The density and mean nearest-neighbour distance of crystals of four elements

For 8 crystals of four elements, the density and mean nearest-neighbour distance were calculated with EAM, using LAMMPS 22 Jul 2025. The results are collected in the table that follows. Mean atomic masses follow from the chemical formulas and are therefore not computed quantities.

```
crystal      structure  density (g/cm³)  mean nearest-neighbour distance (Å)  mean atomic mass (u)
Fe2CoNi4Pt        Pmmm           10.989                               2.4979                 75.06
Fe2NiCu4Pt        Amm2           10.981                               2.5088                 77.46
Fe8Co4NiPd3       Pmm2            8.998                               2.5311                 66.28
CoNiCu4Ag2          Pm            9.167                               2.5686                 73.44
Fe2CoNi2Pd3       Amm2            9.835                               2.5952                 75.91
TiNiCuW          F-43m           10.439                               2.6345                 88.49
AlCuWMo          F-43m            9.776                               2.7336                 92.58
Ta4Co2WMo       P4/mmm           14.643                               2.7435                140.18
```

As a rule, though not without exceptions, the mean nearest-neighbour distance rises with the mean atomic mass. The trend fails for Fe2CoNi4Pt against Fe8Co4NiPd3: Fe2CoNi4Pt leads in mean atomic mass (75.06 u against 66.28 u), but its mean nearest-neighbour distance is smaller (2.4979 Å against 2.5311 Å).